For 7 crystals of space group F-43m that contain osmium, lattice parameter a and formation energy were computed at the PBEsol level using VASP 6.6.1 and are summarized in the table. The mean atomic masses listed are formula-based values, not calculation results.

```
crystal,a (Å),formation energy (eV/atom),mean atomic mass (u)
SrCaOsH6,7.367,-0.632,36.00
YMgScOs,6.802,-0.165,87.10
LuYMgOs,6.913,-0.160,119.60
LaYMgOs,7.151,-0.005,110.59
AlGaOs4O8,8.511,-0.712,70.40
MnCoOsSi,5.758,-0.308,83.05
LaCeOs4,7.595,-0.098,173.33
```

The largest lattice parameter a is found for AlGaOs4O8, the smallest lattice parameter a for MnCoOsSi. The data give no consistent trend linking lattice parameter a to formation energy.